Results for films that contain platinum: mean nearest-neighbour distance and surface energy

I calculated the mean nearest-neighbour distance and surface energy of 14 films that contain platinum with MEAM, using LAMMPS, and the values are collected below.

| crystal | crystal structure | film | mean nearest-neighbour distance (Å) | surface energy (J/m²) |
|---|---|---|---|---|
| Pt2Mo(001) | Immm | 4.2 Å | 2.768 | 2.9 |
| TiPt(100) | Pmma | 4.6 Å | 2.823 | 2.7 |
| Fe3Pt(311) | Cu3Au type | 6.6 Å | 2.526 | 2.7 |
| V8Pt(101) | I4/mmm | 11.4 Å | 2.539 | 2.7 |
| FePt(10-10) | R-3m | 3.9 Å | 2.554 | 2.4 |
| TiPt3(111) | Cu3Au type | 13.5 Å | 2.775 | 2.2 |
| CoPt(10-10) | R-3m | 3.9 Å | 2.511 | 2.1 |
| VPt3(111) | Cu3Au type | 11.3 Å | 2.680 | 2.0 |
| CuPt(11-20) | R-3m | 4.1 Å | 2.506 | 1.9 |
| NiPt(101) | P4/mmm | 17.4 Å | 2.602 | 1.7 |
| AlPt(110) | P2_13 | 6.9 Å | 2.474 | 1.6 |
| Ni3Pt(100) | C2/m | 4.2 Å | 2.484 | 1.6 |
| Ni2Pt(001) | P2/m | 18.8 Å | 2.515 | 1.6 |
| Cu3Pt(110) | Pmmm | 4.3 Å | 2.508 | 1.4 |

The highest surface energy I found is that of Pt2Mo(001) (2.9 J/m²). The lowest surface energy is that of Cu3Pt(110) (1.4 J/m²). As a tendency, I see a higher surface energy in the crystals whose mean nearest-neighbour distance is larger. One exception is VPt3(111): its mean nearest-neighbour distance is larger than that of Fe3Pt(311) (2.680 Å against 2.526 Å), yet its surface energy is lower (2.0 J/m² against 2.7 J/m²). I find a further exception in V8Pt(101) and TiPt3(111). For V8Pt(101) I get a mean nearest-neighbour distance of 2.539 Å and a surface energy of 2.7 J/m², whereas TiPt3(111), with the larger mean nearest-neighbour distance of 2.775 Å, has a surface energy of 2.2 J/m², which is lower.